# Bismuth vacancies: calculated outward shift of the neighbours and defect formation energy

Here I report calculated outward shift of the neighbours and defect formation energy for 11 bismuth vacancies. All values come from PET-OMat-S calculations carried out in UPET.

```
crystal     crystal structure                                                                  defect  mean outward shift of neighbours (Å)  defect formation energy (eV)
Sr4Bi3                  I-43d                                            Bi vacancy, cell of 27 atoms                                 0.231                         0.566
YPtBi            half-Heusler                                            Bi vacancy, cell of 23 atoms                                 0.077                         2.945
KBiS2                    R-3m                                            Bi vacancy, cell of 27 atoms                                 0.232                         4.495
YRuBi            half-Heusler                                            Bi vacancy, cell of 23 atoms                                 0.185                         2.686
CsBi                   P2_1/c                              Bi vacancy (site 3 of 4), cell of 31 atoms                                 0.173                         0.069
TlBiS2                   R-3m  Bi vacancy, +1.5% biaxial strain in the (0001) plane, cell of 27 atoms                                 0.309                         3.259
NaBi                   P4/mmm                                            Bi vacancy, cell of 31 atoms                                 0.001                         0.599
Na2AgBi3S6               C2/m                              Bi vacancy (site 1 of 2), cell of 23 atoms                                 0.112                         2.755
IrBiO4                   C2/c                                            Bi vacancy, cell of 35 atoms                                -0.010                         4.362
KBi2              cubic Laves                                            Bi vacancy, cell of 23 atoms                                 0.032                         0.490
CoBi                NiAs type                                            Bi vacancy, cell of 31 atoms                                -0.021                         3.023
```

The Bi vacancy in TlBiS2 shows the largest outward shift of the neighbours in the table, 0.309 Å, while the Bi vacancy in CoBi shows the smallest, -0.021 Å. Sorting the crystals by outward shift of the neighbours reveals no clear pattern in the defect formation energy. Although the outward shift of the neighbours of the Bi vacancy in Sr4Bi3 (0.231 Å) is close to that of the Bi vacancy in KBiS2 (0.232 Å), their defect formation energies differ markedly, at 0.566 eV and 4.495 eV. Defect energies are given for neutral defects, with atoms exchanged with the pure elements.